For 9 crystals that contain silicon, density and volume per atom were calculated with BLYP+D4, using VASP. The results are tabulated below. Mean atomic mass is not a calculated result. It follows from the formula.

\begin{tabular}{lrrr}
\hline
crystal & density (g/cm³) & mean atomic mass (u) & volume per atom (Å³) \\
\hline
MgSi (P4/mmm) & 2.5 & 26 & 17.3 \\
SiO2 (P4\_12\_12) & 2.5 & 20 & 13.1 \\
SiC (wurtzite) & 3.2 & 20 & 10.3 \\
SiC (P6\_3mc) & 3.2 & 20 & 10.3 \\
NiSi2 (fluorite) & 4.8 & 38 & 13.2 \\
SrAuSi3 (I4mm) & 6.2 & 74 & 19.7 \\
MoSi2 (P6\_222) & 6.3 & 51 & 13.4 \\
HfSi2 (Cmcm) & 7.9 & 78 & 16.5 \\
TaSi2 (P6\_422) & 8.9 & 79 & 14.7 \\
\hline
\end{tabular}

The table shows a tendency for volume per atom to follow mean atomic mass. Crystals with a higher mean atomic mass mostly have a larger volume per atom. The tendency does not hold for MoSi2 and MgSi. Despite a higher mean atomic mass (51 u against 26 u), MoSi2 has a smaller volume per atom, 13.4 Å³ against 17.3 Å³.